Crystals of three elements compared by density, Poisson's ratio and Debye temperature

For 10 crystals of three elements, density, Poisson's ratio and Debye temperature were calculated with r2SCAN, using the unnamed plane-wave code. The results are collected below.

\begin{tabular}{lrrrr}
\hline
crystal & structure & density (g/cm³) & Poisson's ratio & elastic Debye temperature (K) \\
\hline
Rb5Ca2As3 & I4/mmm & 3.4 & 0.25 & 195.57 \\
Ge2CO6 & C2 & 4.2 & 0.27 & 482.74 \\
Y3ZnN & Pm-3m & 5.3 & 0.20 & 413.59 \\
Sc3Ga2N5 & Immm & 5.4 & 0.27 & 709.03 \\
Ge3Sn2C & Imm2 & 5.8 & 0.24 & 325.65 \\
HgZnTe2 & P-4m2 & 6.8 & 0.32 & 172.88 \\
ZnCdO2 & P4/mmm & 7.5 & 0.34 & 418.44 \\
AlRu2Mo & Heusler & 9.6 & 0.33 & 441.70 \\
Th4As3P & Im-3m & 10.3 & 0.34 & 219.54 \\
LuPtBi & half-Heusler & 13.2 & 0.31 & 214.03 \\
\hline
\end{tabular}

Crystals with higher Poisson's ratios mostly have higher densities as well. ZnCdO2 and LuPtBi go against this. ZnCdO2 has the higher Poisson's ratio (0.34 against 0.31), yet its density, 7.5 g/cm³, is lower than that of LuPtBi, 13.2 g/cm³.